**Results of a calculation of maximum zone-centre phonon frequency without LO shift, Fermi velocity, formation energy and minimum optical phonon frequency for crystals of the Cu3Au type**

In a series of GPAW 26.7.0 calculations with PBEsol, the maximum zone-centre phonon frequency without LO shift, Fermi velocity, formation energy and minimum optical phonon frequency were determined for 13 crystals of the Cu3Au type, and the table summarizes the outcome.

\begin{tabular}{lrrrr}
\hline
crystal & max. phonon at Γ, no LO shift (cm⁻¹) & mean Fermi velocity (×10⁵ m/s) & formation energy (eV/atom) & min. optical phonon at Γ (cm⁻¹) \\
\hline
LaGa3 & 176 & 5.8 & -0.52 & 57.0 \\
ZnGa3 & 171 & 15.6 & 0.03 & 77.2 \\
Au3Pt & 164 & 6.7 & 0.05 & 96.1 \\
ZnAg3 & 180 & 12.2 & -0.04 & 105.5 \\
Mg3Zn & 281 & 10.8 & 0.00 & 121.9 \\
VIr3 & 184 & 4.7 & -0.48 & 125.0 \\
ZnAl3 & 306 & 14.4 & 0.02 & 129.6 \\
AuRh3 & 222 & 2.8 & 0.21 & 141.6 \\
InFe3 & 273 & 3.1 & 0.14 & 142.3 \\
NbZn3 & 251 & 5.6 & -0.18 & 148.8 \\
LuMg3 & 230 & 5.3 & -0.01 & 151.6 \\
GaFe3 & 302 & 2.6 & -0.13 & 192.7 \\
AlFe3 & 370 & 2.7 & -0.18 & 231.8 \\
\hline
\end{tabular}

At the upper end of the formation energy values stands AuRh3 with 0.21 eV/atom, and at the lower end stands LaGa3 with −0.52 eV/atom. Across this table, the Fermi velocity and the formation energy show no clear relation to each other. The formation energy increases steadily along AlFe3 −0.18 eV/atom, GaFe3 −0.13 eV/atom, InFe3 0.14 eV/atom, a series in which one element descends through its group while the rest of the formula is kept.